# Computed density and volume per atom of crystals of space group P3m1 that contain lead

Using PET-MAD-S 1.6 in UPET, we calculated the density and volume per atom of 8 crystals of space group P3m1 that contain lead, which the table below summarizes. No calculation enters the mean atomic mass, which is fixed by the chemical formula. These calculations do not establish that every listed crystal can be made. Some are known only on paper.

| crystal | density (g/cm³) | volume per atom (Å³) | mean atomic mass (u) |
|---|---|---|---|
| Si6GePb | 4.1 | 22.68 | 56.04 |
| Zn5PbTe5Se | 5.8 | 29.93 | 104.26 |
| CdPbSe2 | 5.9 | 33.75 | 119.39 |
| ZnHg2Pb3Te6 | 6.5 | 39.59 | 154.48 |
| Pb2SbI | 6.7 | 41.24 | 165.76 |
| Si2SnPbC2 | 6.7 | 16.81 | 67.68 |
| SiSnPb4 | 7.4 | 36.41 | 162.60 |
| LiLaHf3PbO9 | 8.2 | 14.02 | 68.83 |

The volume per atom is largest for Pb2SbI (41.24 Å³) and smallest for LiLaHf3PbO9 (14.02 Å³). The mean atomic mass mostly increases together with the volume per atom. Si6GePb departs from this trend. Its volume per atom is larger than that of LiLaHf3PbO9 (22.68 Å³ against 14.02 Å³), yet its mean atomic mass is lower (56.04 u against 68.83 u).